Here we collect the mean nearest-neighbour distance and degree of spin polarisation near the Fermi level of 8 crystals that contain vanadium. Every value was calculated with PBEsol, using Quantum ESPRESSO 7.5.

```
crystal               mean nearest-neighbour distance (Å)  degree of spin polarisation (%)
VPbH8 (Amm2)                                         1.08                             54.1
V2SeO2 (I4_1md)                                      1.98                             27.4
V3InN4 (Pm-3m)                                       2.13                             60.9
Hf2VN3 (I4/mmm)                                      2.14                             27.1
Rb2KVF6 (Fm-3m)                                      2.23                            100.0
VMoSi (half-Heusler)                                 2.52                              6.1
Li3VTe4 (Pm-3m)                                      2.95                             77.7
VPb3 (Pm-3n)                                         3.05                             26.9
```

For these crystals, the degree of spin polarisation near the Fermi level and the mean nearest-neighbour distance appear to vary independently of each other. Of all the crystals in the table, Rb2KVF6 has the highest degree of spin polarisation near the Fermi level at 100.0 %, while VMoSi has the lowest degree of spin polarisation near the Fermi level at 6.1 %.